Crystals of three elements: formation energy and density

Below are the formation energy and density of 11 crystals of three elements. All values come from calculations with PBE+D3(BJ) in GPAW 26.7.0.

| crystal | formation energy (eV/atom) | density (g/cm³) |
|---|---|---|
| PtTeS (P3m1) | −0.4022 | 9.803 |
| GaAuSe2 (P4/nmm) | −0.2336 | 8.823 |
| MoTeS (P3m1) | −0.5912 | 6.947 |
| Sn2Te3Se (Cm) | −0.1851 | 6.752 |
| HfSn3Se8 (P2/m) | −0.5842 | 6.369 |
| TaMoS4 (C2/m) | −1.0921 | 6.221 |
| Hf3VS8 (P2/m) | −1.4674 | 5.725 |
| Ga2SeS (P3m1) | −0.6402 | 4.476 |
| ZrHfCl6 (P312) | −1.8109 | 4.214 |
| MgZnO2 (Cmmm) | −2.0339 | 4.037 |
| Al4Se3S3 (P2/m) | −0.9511 | 3.702 |

In general, a higher formation energy goes with a higher density in this table. With a formation energy of −0.1851 eV/atom, Sn2Te3Se exceeds PtTeS (−0.4022 eV/atom) in this respect, yet the density of Sn2Te3Se, 6.752 g/cm³, is lower than that of PtTeS, 9.803 g/cm³. Likewise, Ga2SeS has a higher formation energy than TaMoS4 (−0.6402 eV/atom and −1.0921 eV/atom, respectively), but the density of Ga2SeS is lower, at 4.476 g/cm³ against 6.221 g/cm³.